The band gap, elastic constant C11 and shear modulus of crystals that contain oxygen, calculated

The table gives band gap, elastic constant C11 and shear modulus for 13 crystals that contain oxygen, calculated with PBE in the unnamed plane-wave code.

| crystal | structure | band gap (eV) | C11 (GPa) | shear modulus (GPa) |
|---|---|---|---|---|
| ZnHgO2 | P3m1 | 0.00 | 111.38 | 20 |
| MgHfO3 | P4/mbm | 1.97 | 225.06 | 46 |
| LiBiO3 | R-3c | 0.57 | 191.53 | 62 |
| AlGaO3 | cubic perovskite | 0.00 | 249.68 | 62 |
| HfTiAlCuO6 | R3 | 1.08 | 305.74 | 63 |
| ScInO3 | R32 | 2.78 | 274.19 | 67 |
| Sr3MgNb2O9 | P-3m1 | 2.81 | 243.55 | 78 |
| AlInO3 | cubic perovskite | 0.00 | 262.13 | 81 |
| CaLaTi2O6 | Fm-3m | 0.00 | 333.20 | 92 |
| Ba2ZrHfO6 | P4/mmm | 3.29 | 299.38 | 95 |
| Mg2SiGeO6 | R3 | 4.42 | 372.47 | 103 |
| AlGaTeO6 | P-42_1m | 1.29 | 255.20 | 111 |
| ScAlO3 | cubic perovskite | 1.44 | 383.66 | 130 |

Of the crystals listed, ScAlO3 has the highest shear modulus (130 GPa). The lowest belongs to ZnHgO2 (20 GPa). The shear modulus and the elastic constant C11 broadly rise together in this table. AlGaTeO6 and HfTiAlCuO6 are an exception. The shear modulus of AlGaTeO6, 111 GPa, exceeds that of HfTiAlCuO6, 63 GPa, yet the elastic constant C11 of AlGaTeO6 is lower: 255.20 GPa against 305.74 GPa.

With PBE, calculated band gaps tend to come out smaller than the measured values.